This page gathers density of states near the Fermi level and maximum atomic spin moment for 9 crystals that contain nickel. None of these numbers are measured. They come from LDA calculations run in VASP. The mean atomic mass column is not computed by the method. It is fixed by the formula of each crystal.

```
crystal      structure  DOS within 0.2 eV of the Fermi level (states/eV per atom)  mean atomic mass (u)  max. spin moment of an atom (μB)
Fe2Ni2Pt5Si     P4/mmm                                                        1.1                 123.3                             2.686
Ni5Pd2            C2/m                                                        1.7                  72.3                             0.652
Fe3NiPdPt         P3m1                                                        0.6                  88.0                             2.705
Li2FeNiO4        I-4m2                                                        0.7                  24.1                             2.231
SrNi5           P6/mmm                                                        1.4                  63.5                             0.000
TaCo4Ni2Mo        Amm2                                                        0.9                  78.8                             0.149
NiPd         CsCl type                                                        1.6                  82.6                             0.000
CrNiAs           P-62m                                                        0.9                  61.9                             1.192
CaNi5           P6/mmm                                                        1.4                  55.6                             0.000
```

Crystals with a larger maximum atomic spin moment tend to have a lower density of states near the Fermi level, though not in every case. An example that breaks the pattern: Ni5Pd2 (maximum atomic spin moment 0.652 μB, density of states near the Fermi level 1.7 states/eV per atom) and SrNi5 (maximum atomic spin moment 0.000 μB, density of states near the Fermi level 1.4 states/eV per atom). Although the maximum atomic spin moment of Ni5Pd2 is larger, its density of states near the Fermi level is higher.

The maximum atomic spin moment of Fe2Ni2Pt5Si (2.686 μB) is very close to that of Fe3NiPdPt (2.705 μB). Their density of states near the Fermi level, 1.1 states/eV per atom and 0.6 states/eV per atom, is clearly different. Averaged over the 3 crystals that contain iron, the maximum atomic spin moment is 2.541 μB, compared with 0.332 μB for the rest.